## Defect formation energy, maximum shift of a host atom and outward shift of the neighbours for a set of point defects in crystals that contain silicon

The table below lists the defect formation energy, maximum shift of a host atom and outward shift of the neighbours of 11 point defects in crystals that contain silicon. All values were calculated with SevenNet-l3i5 in SevenNet.

```
crystal	crystal structure	defect	defect formation energy (eV)	max. shift of a host atom (Å)	mean outward shift of neighbours (Å)
LaRu2Si2	I4/mmm	Si vacancy, cell of 24 atoms	3.804	0.1	-0.05
Ge2SiN4	Cc	N vacancy (site 2 of 4), cell of 27 atoms	2.491	0.3	-0.14
Si3Ge	P3m1	Si vacancy (site 7 of 9), cell of 47 atoms	2.260	0.4	-0.27
Si3Ge3N8	C2	Ge-on-Si antisite (site 2 of 2), cell of 28 atoms	2.258	0.1	0.09
SiGe2	P3m1	Si vacancy (site 1 of 2), cell of 23 atoms	1.815	0.6	-0.30
Si3Ge2C	P3m1	C-on-Si antisite (next to 4 Ge), cell of 24 atoms	1.020	0.5	-0.31
SiGe9	I-4	Ge-on-Si antisite, cell of 40 atoms	0.023	0.1	0.06
Si3Ge5	Cm	Si-on-Ge antisite (site 7 of 10), cell of 32 atoms	-0.005	0.1	-0.05
SiGe	Cm	Ge-on-Si antisite (site 1 of 5), cell of 30 atoms	-0.050	0.1	0.05
HfTiSi4	Amm2	Ti-on-Si antisite (site 1 of 4), cell of 30 atoms	-0.135	0.2	0.03
SiGe4SnN8	C2/m	Si-on-Ge antisite (6-fold site), cell of 28 atoms	-2.132	0.1	-0.07
```

Where the maximum shift of a host atom is larger, the outward shift of the neighbours is mostly smaller. The tendency does not hold for the Ti-on-Si antisite in HfTiSi4 and the Si-on-Ge antisite in SiGe4SnN8: the Ti-on-Si antisite in HfTiSi4 has the larger maximum shift of a host atom, 0.2 Å against 0.1 Å, but a larger outward shift of the neighbours, 0.03 Å against −0.07 Å. The outward shift of the neighbours ranges from −0.31 Å for the C-on-Si antisite in Si3Ge2C to 0.09 Å for the Ge-on-Si antisite in Si3Ge3N8. The defect energies are for neutral defects. They refer to atoms exchanged with the pure elements.